Crystals of space group I4/mmm that contain sulfur and their density and formation energy

I ran 9 crystals of space group I4/mmm that contain sulfur through the unnamed code at the PBE level. The table gives their density and formation energy.

```
crystal,density (g/cm³),formation energy (eV/atom)
Ba3Zr2S7,4.19,-1.9062
La2NiS4,4.75,-1.5087
Cd2Sn2PbS5,5.77,-0.4694
Nb2S5,2.37,-0.5280
Ba2Hf2S5O,5.77,-2.0604
LiAgS,3.52,-0.6949
Sn2Pb2Se3S,6.76,-0.4898
Se7S,5.51,0.2346
SrLi2Ta2S7,4.56,-1.1388
```

I looked for a relation between formation energy and density. In this table there isn't a clear one. Keep in mind that PBE usually overestimates volumes slightly. The densities are then slightly low. Calculations like these cannot show that every crystal here can be made. Some of them are only known on paper.